Crystals of three elements and their elastic constant C13, shear modulus and elastic constant C11

The following table gives calculated values for the elastic constant C13, shear modulus and elastic constant C11 of 11 crystals of three elements. All values come from PBE+D3(BJ) calculations performed in VASP.

| crystal | structure | C13 (GPa) | shear modulus (GPa) | C11 (GPa) |
|---|---|---|---|---|
| MgHgI4 | P-4m2 | 9.76 | 5.40 | 30 |
| CuIBr | P-4m2 | 16.37 | 7.16 | 38 |
| CdSnS2 | R3m | 16.15 | 9.79 | 49 |
| Mg2AsI | R3m | 10.22 | 9.91 | 59 |
| GaInSe2 | P6_3mc | 11.14 | 16.25 | 74 |
| GeSeS | P6_3mc | 13.36 | 21.62 | 125 |
| Sb2Te2S | R3m | 27.81 | 25.32 | 86 |
| TaSeS | P6_3mc | 7.39 | 28.20 | 181 |
| Mo3SnS8 | P-6m2 | 11.58 | 30.23 | 197 |
| LiInO2 | P4/nmm | 83.64 | 44.65 | 168 |
| W2SeS3 | P3m1 | 11.47 | 48.71 | 240 |

Knowing the elastic constant C13 of a crystal in the table gives little indication of its shear modulus. Although the elastic constant C13 of Mo3SnS8 (11.58 GPa) is close to that of W2SeS3 (11.47 GPa), the two differ markedly in shear modulus, with 30.23 GPa and 48.71 GPa.